This table contains 11 arsenic-doped crystals together with their change in volume per atom, substitution energy, maximum gap near the Fermi level and distance to the site's neighbours. None of the values were taken from elsewhere, since I calculated all of them with r2SCAN in the unnamed code.

\begin{tabular}{lrrrrrr}
\hline
crystal & crystal structure & defect & change in volume (\%) & substitution energy (eV) & max. gap near the Fermi level (eV) & mean distance to neighbours (Å) \\
\hline
BeTe & wurtzite & As-doped, cell of 36 atoms & -1.7 & 1.28 & 2.483 & 2.2340 \\
GaN & wurtzite & As-doped, cell of 36 atoms & 1.6 & 4.42 & 1.294 & 2.1506 \\
Mg2GaCuSe4 & I-42m & As-doped, cell of 40 atoms & 0.2 & 2.07 & 1.219 & 2.4802 \\
ZnO & wurtzite & As-doped, cell of 48 atoms & 1.6 & 3.58 & 1.215 & 2.0673 \\
SrCu2S2 & I4/mmm & As-doped, cell of 25 atoms & 1.5 & 1.83 & 1.214 & 2.4088 \\
Sr2Ca2BiSbO & I4mm & As-doped, cell of 35 atoms & -1.5 & -0.61 & 1.191 & 3.2912 \\
PbTiO3 & P4mm & As-doped, cell of 40 atoms & 1.1 & 7.42 & 0.905 & 1.9230 \\
ZnCu2GeS4 & Pmn2\_1 & As-doped, cell of 32 atoms & 1.0 & 1.54 & 0.732 & 2.3545 \\
SiGe & zinc blende & As-doped, cell of 32 atoms & -0.3 & 0.70 & 0.684 & 2.4355 \\
CaP & P-62m & As-doped, cell of 72 atoms & 0.2 & 0.02 & 0.589 & 2.4153 \\
Cu2HgSiTe4 & I-42m & As-doped, cell of 32 atoms & -1.6 & 0.50 & 0.306 & 2.4125 \\
\hline
\end{tabular}

Crystals with a higher substitution energy mostly have a larger change in volume per atom as well, though this is a tendency and not a strict rule. I noticed at least one case that does not fit. With 1.28 eV, the substitution energy of As-doped BeTe is higher than the 0.02 eV of As-doped CaP, but the change in volume per atom of As-doped BeTe is smaller, at -1.7 % against 0.2 %.

All defects I considered are neutral. Their energies refer to atoms exchanged with the pure elements.